Calculated volume per atom, formation energy and band gap for crystals of space group R3m that contain bromine

This entry gives volume per atom, formation energy and band gap for 10 crystals of space group R3m that contain bromine. The values come from PBEsol calculations in GPAW. PBEsol usually gives band gaps below the measured values. Not every crystal here is known to be makeable. Some are only hypothetical.

| crystal | volume per atom (Å³) | formation energy (eV/atom) | band gap (eV) |
|---|---|---|---|
| CsYBr2Cl2 | 33.0 | -2.0969 | 4.0 |
| RbYBr2Cl2 | 31.0 | -2.0864 | 4.0 |
| KYBr2Cl2 | 29.4 | -2.0820 | 4.0 |
| NaYBr2Cl2 | 27.0 | -1.9872 | 3.8 |
| K2WI3Br3 | 34.2 | -0.9773 | 0.0 |
| K2SI3Br3 | 33.5 | -0.8732 | 0.5 |
| Na2Li2AsBr | 25.4 | -0.8014 | 0.0 |
| Rb2Li2AsBr | 36.7 | -0.6861 | 0.2 |
| MgHgAsBr | 30.0 | -0.4356 | 0.0 |
| MgHgSbBr | 34.6 | -0.3418 | 0.0 |

Formation energy and band gap tend to move in opposite directions. Where the formation energy is higher, the band gap is mostly smaller. An example that breaks the trend is Rb2Li2AsBr, whose formation energy of -0.6861 eV/atom is higher than the -0.9773 eV/atom of K2WI3Br3, but whose band gap of 0.2 eV is larger than the 0.0 eV of K2WI3Br3. The series NaYBr2Cl2 -1.9872 eV/atom, KYBr2Cl2 -2.0820 eV/atom, RbYBr2Cl2 -2.0864 eV/atom, CsYBr2Cl2 -2.0969 eV/atom replaces one element by the next one down its group. The formation energy decreases every time.